# Table of density of states near the Fermi level and work function for films with (110) faces that contain silicon

Below are 8 films with (110) faces that contain silicon with their density of states near the Fermi level and work function. The values come from r2SCAN+rVV10 calculations in VASP 6.6.1. The geometries used here come from relaxations with r2SCAN.

\begin{tabular}{lrrrr}
\hline
crystal & crystal structure & film & DOS within 0.2 eV of the Fermi level (states/eV per atom) & work function (eV) \\
\hline
FeSi(110) & CsCl type & 5.8 Å & 0.65 & 5.00 \\
NiIrSiGe(110) & Pmm2 & 9.1 Å & 0.34 & 4.93 \\
NiSi(110) & Pmmn & 8.8 Å & 0.24 & 4.90 \\
FeSi2(110) & fluorite & 7.6 Å & 0.67 & 4.90 \\
NiPdSi2(110) & Pmm2 & 9.1 Å & 0.24 & 4.84 \\
RuMoSi(110) & half-Heusler & 10.2 Å & 0.56 & 4.45 \\
WSi2(110) & I4/mmm & 6.8 Å & 0.69 & 4.40 \\
TiTaSi4(110) & F222 & 6.2 Å & 0.58 & 4.29 \\
\hline
\end{tabular}

The 3 crystals that contain nickel have a mean density of states near the Fermi level of 0.27 states/eV per atom. The others average 0.63 states/eV per atom. The density of states near the Fermi level and the work function appear unrelated for these crystals.